Table of ionisation energy, electron affinity and band gap: films with (001) faces

For 10 films with (001) faces, ionisation energy, electron affinity and band gap were calculated with PBE0@PBE in GPAW 26.7.0, and the table gives the results. All calculations use structures relaxed with r2SCAN.

| crystal | crystal structure | film | ionisation energy (eV) | electron affinity (eV) | band gap (eV) |
|---|---|---|---|---|---|
| BaCl2(001) | Pnma | 4.7 Å | 9.2 | 1.35 | 7.82 |
| NaCl(001) | rock salt | 5.6 Å | 8.3 | 1.11 | 7.16 |
| BaBr2(001) | Pnma | 9.9 Å | 7.8 | 1.37 | 6.43 |
| YNbO4(001) | P2/c | 7.9 Å | 8.8 | 2.41 | 6.35 |
| NaIO4(001) | I4_1/a | 14.7 Å | 10.0 | 4.94 | 5.01 |
| LiH(001) | rock salt | 22.1 Å | 5.1 | 1.18 | 3.89 |
| SiGeO4(001) | P-42_1m | 11.2 Å | 8.1 | 4.42 | 3.71 |
| AgCl(001) | rock salt | 8.2 Å | 7.0 | 3.69 | 3.34 |
| KHgS(001) | C2/m | 7.1 Å | 3.9 | 1.43 | 2.45 |
| Hf2N2O(001) | C2/c | 4.8 Å | 3.7 | 1.51 | 2.18 |

Of all entries, BaCl2(001) has the largest band gap (7.82 eV) and Hf2N2O(001) the smallest (2.18 eV). Broadly, band gap rises with ionisation energy. An exception is NaIO4(001). Its ionisation energy, 10.0 eV, is higher than that of NaCl(001), 8.3 eV, but its band gap, 5.01 eV, is smaller than the 7.16 eV of NaCl(001).